Electron affinity, ionisation energy and minimum direct gap of films with (010) faces

The table below lists the electron affinity, ionisation energy and minimum direct gap of 10 films with (010) faces, calculated with HSE06@PBE in GPAW. Before these calculations, all structures had already been relaxed with PBE.

```
crystal,crystal structure,film,electron affinity (eV),ionisation energy (eV),minimum direct gap (eV)
ZrO2(010),–,"8 Å, Zr at the surface",1.346,4.912,3.6
LiSbSe2(010),P2_1/m,11.5 Å,4.314,5.207,0.9
Ga6As5P(010),Cm,12.1 Å,3.698,5.305,1.6
SiGe2Sn3C6(010),Cm,15.3 Å,4.291,5.494,1.4
ZnCdHgTe3(010),Imm2,4.6 Å,3.404,5.668,2.3
AlIn3P4(010),Cm,8.3 Å,3.682,5.794,2.1
Cd3TeSeS(010),Imm2,4.4 Å,3.551,5.899,2.3
Al2GaP3(010),Cc,11.7 Å,4.145,6.065,2.4
GaAlN2(010),Cm,7.9 Å,3.266,6.591,3.3
ZrHfO4(010),Cmmm,13.8 Å,3.155,8.600,5.5
```

- The largest minimum direct gap in the table was found for ZrHfO4(010), at 5.5 eV. The smallest minimum direct gap was that of LiSbSe2(010), at 0.9 eV.
- The electron affinity and the minimum direct gap mostly moved in opposite directions: where the electron affinity was larger, the minimum direct gap was usually smaller.
- The trend did not hold for Al2GaP3(010) and AlIn3P4(010): Al2GaP3(010) had the larger electron affinity (4.145 eV, against 3.682 eV for AlIn3P4(010)), but its minimum direct gap, 2.4 eV, was larger than that of AlIn3P4(010), 2.1 eV.